# Table of defect formation energy and maximum atomic spin moment for point defects in crystals that contain barium

This table lists the defect formation energy and maximum atomic spin moment of 19 point defects in crystals that contain barium, which I calculated with r2SCAN in VASP 6.6.1.

```
crystal,crystal structure,defect,defect formation energy (eV),max. spin moment of an atom (μB)
BaZr2PbO6,I4mm,"Zr vacancy, cell of 29 atoms",17.57,0.72
Ba2ZnMoO6,Fm-3m,"Mo vacancy, cell of 39 atoms",16.93,0.21
Ba3Zr2O7,I4/mmm,"Zr vacancy, cell of 23 atoms",16.87,0.73
Ba3SrMo4O16,P1,"Mo vacancy (site 3 of 4), cell of 23 atoms",12.58,0.75
Ba2ZrSnO6,P4/mmm,"Ba vacancy, cell of 29 atoms",9.87,0.14
Ba2NbGaO6,P4/mmm,"Ba vacancy, cell of 29 atoms",9.37,0.31
Ba2SrWO6,R-3,"W-on-Ba antisite, cell of 30 atoms",6.93,1.48
Ba2ZnWO6,Fm-3m,"Zn vacancy, cell of 39 atoms",6.64,0.17
Ba2CuO2F,R-3m,"Ba vacancy, cell of 41 atoms",6.60,0.25
BaCl2,Pnma,"Cl vacancy (3-fold site), cell of 23 atoms",4.80,0.02
Ba2BiSbCl2O4,Amm2,"Cl vacancy (4-fold site), cell of 29 atoms",4.43,0.04
BaMn2Sb2,I4/mmm,"Ba vacancy, cell of 24 atoms",3.93,4.11
BaS,rock salt,"Ba vacancy, cell of 31 atoms",3.07,0.17
Ba2YInTe5,Cmc2_1,"Te-on-In antisite, cell of 36 atoms",2.47,0.31
BaCoO3,P6_3/mmc,"O vacancy, cell of 29 atoms",2.14,1.83
BaTiSi3O9,P-6c2,"H interstitial, cell of 29 atoms",1.57,0.67
Ba3FeBi2O9,P-3m1,"O interstitial, cell of 31 atoms",1.22,3.90
Ba2ZnN2,I4/mmm,"O interstitial, cell of 26 atoms",-1.59,0.27
BaSc2Se4O12,P-1,"Sc interstitial, cell of 39 atoms",-2.83,0.34
```

Of all the crystals here, the Zr vacancy in BaZr2PbO6 has the highest defect formation energy (17.57 eV) and the Sc interstitial in BaSc2Se4O12 the lowest defect formation energy (-2.83 eV). The defect formation energy and the maximum atomic spin moment appear unrelated in this set of crystals. Of the crystals in the table, 3 contain zirconium. Their mean defect formation energy is 14.77 eV, while the others average 4.89 eV. Defect energies in this data set refer to neutral defects, with atoms exchanged with the pure elements.